## Computed electron affinity and band gap for a set of films that contain silver

This table summarises the electron affinity and band gap of 7 films that contain silver. Each value comes from an LDA calculation run in CP2K. Structural relaxation was carried out separately, using r2SCAN, before the properties were calculated.

| crystal | crystal structure | film | electron affinity (eV) | band gap (eV) |
|---|---|---|---|---|
| CsAgCl2(001) | Cmcm | 8.3 Å | 3.19 | 2.42 |
| InAgS2(100) | Pna2_1 | 10.5 Å | 5.12 | 0.80 |
| TlAgSe(010) | Pnma | 9.2 Å | 3.96 | 1.13 |
| AgBr(001) | rock salt | 14.2 Å | 5.22 | 0.50 |
| InAgSe2(11-20) | P3m1 | 4.3 Å | 4.18 | 1.68 |
| CdAg2SiS4(100) | I-42m | 13.8 Å | 5.43 | 0.71 |
| GaAgO2(11-20) | R-3m | 9.0 Å | 5.03 | 0.64 |

The band gap and the electron affinity broadly move in opposite directions: crystals with a larger band gap mostly show a smaller electron affinity. InAgS2(100) and GaAgO2(11-20) go against this tendency. InAgS2(100) has the larger band gap (0.80 eV against 0.64 eV), yet its electron affinity is larger (5.12 eV against 5.03 eV). The largest band gap in the table belongs to CsAgCl2(001), at 2.42 eV, and the smallest to AgBr(001), at 0.50 eV.